We calculated the ionisation energy and minimum direct gap of 17 single layers with PBE, running the calculations in VASP. The table gathers the results.

| crystal | ionisation energy (eV) | minimum direct gap (eV) |
|---|---|---|
| ZnCdF4 | 8.8 | 3.88 |
| CdF2 | 8.8 | 3.83 |
| LiScCl4 | 7.9 | 3.12 |
| CaCdH4O4 | 4.6 | 2.89 |
| CdHgCl4 | 7.7 | 2.67 |
| Al6Se5S | 5.9 | 2.02 |
| SnPS3 | 5.8 | 1.76 |
| TaReS4 | 5.6 | 1.50 |
| In2S3 | 6.9 | 1.25 |
| CuInS2 | 5.7 | 1.13 |
| InCuSe2 | 5.2 | 0.98 |
| Bi3SbTe3Se3 | 5.4 | 0.85 |
| P2Te2S | 4.5 | 0.80 |
| BAs | 4.9 | 0.75 |
| InGeSbSe4 | 5.4 | 0.66 |
| Al2SeS2 | 4.0 | 0.56 |
| Re2WS6 | 4.7 | 0.55 |

The largest minimum direct gap belongs to ZnCdF4 (3.88 eV), the smallest to Re2WS6 (0.55 eV). In this table, minimum direct gap and ionisation energy tend to move in the same direction, with a larger minimum direct gap in most cases pairing with a higher ionisation energy. CaCdH4O4 and CuInS2 run against this tendency. CaCdH4O4 has the larger minimum direct gap of the two (2.89 eV and 1.13 eV), while its ionisation energy is lower (4.6 eV and 5.7 eV). If we take only the crystals that contain cadmium, there are 4 of them, and their mean minimum direct gap is 3.32 eV. The remaining ones come to 1.23 eV.